### Density and volume per atom of crystals of space group P-62m

The numbers below are calculated, not measured. They give density and volume per atom for 10 crystals of space group P-62m, from MACE-MPA-0 runs in MACE. The mean atomic mass column comes straight from the formula, not from the calculations.

```json
[
  {"crystal": "TiTaWN3", "mean atomic mass (u)": 76, "density (g/cm³)": 12.0, "volume per atom (Å³)": 10.5},
  {"crystal": "Ni2Si", "mean atomic mass (u)": 48, "density (g/cm³)": 7.3, "volume per atom (Å³)": 11.0},
  {"crystal": "TaN", "mean atomic mass (u)": 97, "density (g/cm³)": 14.5, "volume per atom (Å³)": 11.2},
  {"crystal": "Co9Rh2Ir", "mean atomic mass (u)": 77, "density (g/cm³)": 10.7, "volume per atom (Å³)": 12.0},
  {"crystal": "Co2NiIrAs2", "mean atomic mass (u)": 86, "density (g/cm³)": 10.8, "volume per atom (Å³)": 13.3},
  {"crystal": "NbMnSi", "mean atomic mass (u)": 59, "density (g/cm³)": 6.9, "volume per atom (Å³)": 14.1},
  {"crystal": "FeNiSb", "mean atomic mass (u)": 79, "density (g/cm³)": 8.6, "volume per atom (Å³)": 15.2},
  {"crystal": "ZrRuSi", "mean atomic mass (u)": 73, "density (g/cm³)": 7.5, "volume per atom (Å³)": 16.2},
  {"crystal": "Sc6CoTe2", "mean atomic mass (u)": 65, "density (g/cm³)": 4.9, "volume per atom (Å³)": 21.8},
  {"crystal": "CaAlCd", "mean atomic mass (u)": 60, "density (g/cm³)": 4.1, "volume per atom (Å³)": 24.2}
]
```

TiTaWN3 has the smallest volume per atom here, 10.5 Å³. At the other end is CaAlCd, with 24.2 Å³. Volume per atom and density tend to go opposite ways. Where the volume per atom is larger, the density is usually lower. Co2NiIrAs2 and Ni2Si go against this. Co2NiIrAs2 has the larger volume per atom of the two (13.3 Å³ against 11.0 Å³), but its density is higher: 10.8 g/cm³ against 7.3 g/cm³. The atoms of Co2NiIrAs2 weigh 86 u on average, those of Ni2Si only 48 u. So Co2NiIrAs2 is denser, although its volume per atom is larger. Ni2Si and TaN are close in volume per atom (11.0 Å³, 11.2 Å³) but not in density (7.3 g/cm³, 14.5 g/cm³).